## Crystals that contain silicon: mean nearest-neighbour distance, formation energy and effective electron mass

The mean nearest-neighbour distance, formation energy and effective electron mass of 6 crystals that contain silicon were calculated with r2SCAN-L in VASP 6.6.1, and the results are collected in the following table. Unlike the other columns, the mean atomic mass is determined by the formula alone and was not calculated.

| crystal | mean nearest-neighbour distance (Å) | formation energy (eV/atom) | electron mass (mₑ) | mean atomic mass (u) |
|---|---|---|---|---|
| CaSiF6 (Fm-3m) | 1.76 | −3.5476 | 0.64 | 23 |
| Si3SnO8 (P3) | 1.64 | −2.4524 | 0.78 | 28 |
| SnSiO4 (P6_3) | 1.67 | −2.0783 | 0.60 | 35 |
| SiSn3O8 (P3) | 1.80 | −1.7013 | 0.50 | 43 |
| HfTi2SiC4 (P3m1) | 1.99 | −0.3118 | 0.69 | 44 |
| Ga2CdSiAs4 (I-42m) | 2.43 | −0.2795 | 0.05 | 72 |

The largest mean nearest-neighbour distance in the table belongs to Ga2CdSiAs4 (2.43 Å), the smallest mean nearest-neighbour distance to Si3SnO8 (1.64 Å). A larger mean nearest-neighbour distance is, for most entries, accompanied by a higher mean atomic mass. The trend does not hold for CaSiF6 and Si3SnO8. Although the mean nearest-neighbour distance of CaSiF6, 1.76 Å, is larger than that of Si3SnO8, 1.64 Å, the mean atomic mass of CaSiF6 (23 u) is lower than that of Si3SnO8 (28 u).